## Crystals of space group Pbam that contain oxygen: lattice parameter b, lattice parameter a and density

Table below has 6 crystals of space group Pbam that contain oxygen. Columns: lattice parameter b, lattice parameter a and density. All values calculated with SevenNet-0 in SevenNet.

\begin{tabular}{lrrr}
\hline
crystal & b (Å) & a (Å) & density (g/cm³) \\
\hline
PbZrO3 & 11.94 & 6.01 & 7.71 \\
Cd2SnO4 & 10.11 & 5.66 & 7.27 \\
Ca2PbO4 & 9.94 & 5.89 & 5.82 \\
Ta2O5 & 11.94 & 5.94 & 5.65 \\
Zn2SiO4 & 9.46 & 5.00 & 5.56 \\
Mg2SnO4 & 9.94 & 5.21 & 4.76 \\
\hline
\end{tabular}

PbZrO3 has the largest lattice parameter a in the table, 6.01 Å. Zn2SiO4 has the smallest, 5.00 Å. Lattice parameter b and lattice parameter a tend to rise together here. There are exceptions. Not all pairs follow. For Cd2SnO4, lattice parameter b is 10.11 Å and lattice parameter a is 5.66 Å. For Ca2PbO4, lattice parameter b is 9.94 Å and lattice parameter a is 5.89 Å. So the larger lattice parameter b comes with the smaller lattice parameter a here.